We calculate the outward shift of the neighbours and maximum shift of a host atom of 13 yttrium vacancies with PET-OMat-S, using UPET 0.3.1, and collect the results in the table below.

\begin{tabular}{lrrrr}
\hline
crystal & crystal structure & defect & mean outward shift of neighbours (Å) & max. shift of a host atom (Å) \\
\hline
YScO3 & R3c & Y vacancy, cell of 29 atoms & 0.30 & 0.40 \\
YScInN3 & P3m1 & Y vacancy, cell of 23 atoms & 0.13 & 0.15 \\
NaYS2 & R-3m & Y vacancy, cell of 27 atoms & 0.12 & 0.13 \\
YNiBi & I-4m2 & Y vacancy, +2\% biaxial strain in the (001) plane, cell of 23 atoms & 0.03 & 0.09 \\
Y2Mg & R32 & Y vacancy (next to 6 Mg and 6 Y), cell of 23 atoms & 0.02 & 0.17 \\
Y2Mn2O7 & Fd-3m & Y vacancy, cell of 43 atoms & 0.01 & 0.19 \\
YCo2Ge2 & I4/mmm & Y vacancy, cell of 24 atoms & 0.00 & 0.06 \\
YAl2 & cubic Laves & Y vacancy, cell of 23 atoms & -0.01 & 0.22 \\
Y2MgTe4 & P-6m2 & Y vacancy, cell of 27 atoms & -0.02 & 0.13 \\
YGa2N3 & P3m1 & Y vacancy, cell of 23 atoms & -0.03 & 1.67 \\
YRh2 & cubic Laves & Y vacancy, cell of 23 atoms & -0.06 & 0.44 \\
YRuBi & half-Heusler & Y vacancy, cell of 23 atoms & -0.09 & 0.09 \\
YAl3 & P6\_3/mmc & Y vacancy, cell of 23 atoms & -0.15 & 0.24 \\
\hline
\end{tabular}

The maximum shift of a host atom ranges from 0.06 Å for the Y vacancy in YCo2Ge2 up to 1.67 Å for the Y vacancy in YGa2N3. Knowing the maximum shift of a host atom of a crystal here tells you little about its outward shift of the neighbours.